## Computed mean nearest-neighbour distance, minimum optical phonon frequency and minimum direct gap of selected crystals that contain gallium

The table lists the mean nearest-neighbour distance, minimum optical phonon frequency and minimum direct gap of 10 crystals that contain gallium, calculated with r2SCAN in the unnamed plane-wave code. The column for mean atomic mass follows from the formula of each crystal and does not depend on the calculations.

\begin{tabular}{lrrrrr}
\hline
crystal & structure & mean atomic mass (u) & mean nearest-neighbour distance (Å) & min. optical phonon at Γ (cm⁻¹) & minimum direct gap (eV) \\
\hline
GaAl3N4 & R3m & 25.84 & 1.8953 & 131.5 & 3.68 \\
Sc3GaO6 & R-3 & 30.06 & 2.0242 & 173.7 & 4.94 \\
TaGaO4 & I4\_1/amd & 52.44 & 1.8386 & 117.9 & 4.25 \\
Ga4SeS3 & Pm & 56.76 & 2.3377 & 63.1 & 2.22 \\
GaIn2N3 & I-4m2 & 56.90 & 2.0665 & 104.6 & 0.32 \\
Ga6SbAsP4 & Cm & 61.58 & 2.3882 & 69.9 & 1.18 \\
Ga4SbP3 & Cm & 61.70 & 2.3875 & 60.5 & 0.68 \\
Al2Ga3As5 & Imm2 & 63.77 & 2.4535 & 68.9 & 1.55 \\
Al2GaSb3 & Imm2 & 81.49 & 2.6637 & 64.7 & 1.38 \\
GaAlSb2 & R3m & 85.06 & 2.6620 & 49.8 & 0.66 \\
\hline
\end{tabular}

- The minimum direct gap of Sc3GaO6, 4.94 eV, is the largest value in the table, and that of GaIn2N3, 0.32 eV, is the smallest.
- The minimum direct gap and the mean atomic mass tend to move in opposite directions: a larger minimum direct gap usually goes with a lower mean atomic mass.
- An exception is Al2GaSb3, whose minimum direct gap of 1.38 eV is larger than that of GaIn2N3 (0.32 eV), while its mean atomic mass, 81.49 u, is higher than that of GaIn2N3, 56.90 u.
- For the 4 crystals that contain antimony, the mean minimum direct gap comes to 0.97 eV. The remaining crystals have a mean of 2.83 eV.